Films with (10-10) faces: ionisation energy, band gap and electron affinity

Entries: 19 films with (10-10) faces. For each, ionisation energy, band gap and electron affinity as calculated with HSE06@PBE (GPAW). Before the runs, all structures had been relaxed with PBE.

| crystal | crystal structure | film | ionisation energy (eV) | band gap (eV) | electron affinity (eV) |
|---|---|---|---|---|---|
| BaLiBi(10-10) | P-62m | 21.8 Å | 2.94 | 0.97 | 2.0 |
| MgTe(10-10) | wurtzite | 4.0 Å | 6.32 | 3.60 | 2.7 |
| AlAs(10-10) | wurtzite | 14.0 Å | 5.72 | 2.17 | 3.6 |
| Al5InN6(10-10) | P31m | 4.8 Å | 6.45 | 2.83 | 3.6 |
| HgTe(10-10) | P3_221 | 15.1 Å | 5.53 | 1.38 | 4.1 |
| CsInI2(10-10) | P-3m1 | 13.4 Å | 5.59 | 3.12 | 2.5 |
| AlGa2In3As3P3(10-10) | P31m | 6.2 Å | 5.71 | 1.52 | 4.2 |
| CdS(10-10) | wurtzite | 7.3 Å | 6.61 | 2.46 | 4.1 |
| CsTlI2(10-10) | P-3m1 | 9.0 Å | 6.05 | 3.73 | 2.3 |
| AlAuO2(10-10) | P6_3/mmc | 7.6 Å | 5.31 | 1.15 | 4.2 |
| Zn2SeS(10-10) | P6_3mc | 10.3 Å | 6.28 | 2.58 | 3.7 |
| ZnSe(10-10) | wurtzite | 3.5 Å | 6.47 | 3.19 | 3.3 |
| CdTe(10-10) | wurtzite | 16.2 Å | 5.72 | 1.69 | 4.0 |
| KAlMo2O8(10-10) | P-3m1 | 4.9 Å | 7.44 | 1.99 | 5.5 |
| MgZn3O4(10-10) | – | 11 Å, Mg at the surface | 6.64 | 2.82 | 3.8 |
| AlSb(10-10) | wurtzite | 7.6 Å | 5.22 | 1.69 | 3.5 |
| Pb3Te2Se(10-10) | P-3m1 | 11.8 Å | 4.91 | 0.93 | 4.0 |
| Al3Ga3Sb3As2P(10-10) | P31m | 18.8 Å | 4.81 | 0.99 | 3.8 |
| MgO(10-10) | wurtzite | 5.7 Å | 6.92 | 4.49 | 2.4 |

The highest ionisation energy belongs to KAlMo2O8(10-10) (7.44 eV) and the lowest to BaLiBi(10-10) (2.94 eV). Crystals with a higher ionisation energy mostly have a larger band gap as well.

Counterexample: ionisation energy of KAlMo2O8(10-10) is higher than that of CsTlI2(10-10) (7.44 eV, 6.05 eV), yet the band gap of KAlMo2O8(10-10) is smaller (1.99 eV, 3.73 eV). One more deviation concerns CdS(10-10) and CsInI2(10-10). Of the two, CdS(10-10) has the higher ionisation energy, 6.61 eV to 5.59 eV. Its band gap (2.46 eV) is nevertheless smaller than that of CsInI2(10-10) (3.12 eV). The 4 crystals that contain oxygen average 6.58 eV in ionisation energy. The others average 5.62 eV. HgTe(10-10) and CsInI2(10-10): nearly equal ionisation energy (5.53 eV, 5.59 eV), clearly different band gap (1.38 eV, 3.12 eV).